# Crystals that contain nitrogen: Young's modulus and elastic constant C12

In this section I turn to 11 crystals that contain nitrogen. Their Young's modulus and elastic constant C12, as listed below, come from calculations with PET-MAD-S 1.6 that I carried out in UPET. Unlike the other columns, the mean atomic mass requires no calculation of the kind described here, since it is fixed by the formula.

```
crystal,Young's modulus (GPa),C12 (GPa),mean atomic mass (u)
Al3In3Sb4N2 (P3m1),58.31,44.19,78.37
InTlPN (R3m),82.52,55.07,91.05
Li7Ag2N3 (R-3m),94.83,36.17,25.53
CdSnN2 (R3m),110.66,86.20,64.78
ZnSnN2 (R3m),167.39,100.91,53.03
ScV2N2Cl (P-6m2),230.41,22.65,35.05
YGa2N3 (P-3m1),247.86,156.37,45.06
Ge3N4 (I-43d),280.65,164.22,39.13
AlGa4N5 (R3m),287.51,116.30,37.59
ZrNb2CN2 (I4/mmm),326.51,229.37,52.84
Ti3WN4 (P-3m1),449.80,117.51,47.93
```

I find that elastic constant C12 and Young's modulus tend to rise together: where the elastic constant C12 is higher, the Young's modulus is usually higher as well. A counterexample: InTlPN (elastic constant C12 55.07 GPa, Young's modulus 82.52 GPa) and ScV2N2Cl (elastic constant C12 22.65 GPa, Young's modulus 230.41 GPa). The elastic constant C12 of InTlPN is higher, yet its Young's modulus is lower. No crystal in the table exceeds ZrNb2CN2 in elastic constant C12 (229.37 GPa), and none falls below ScV2N2Cl (22.65 GPa).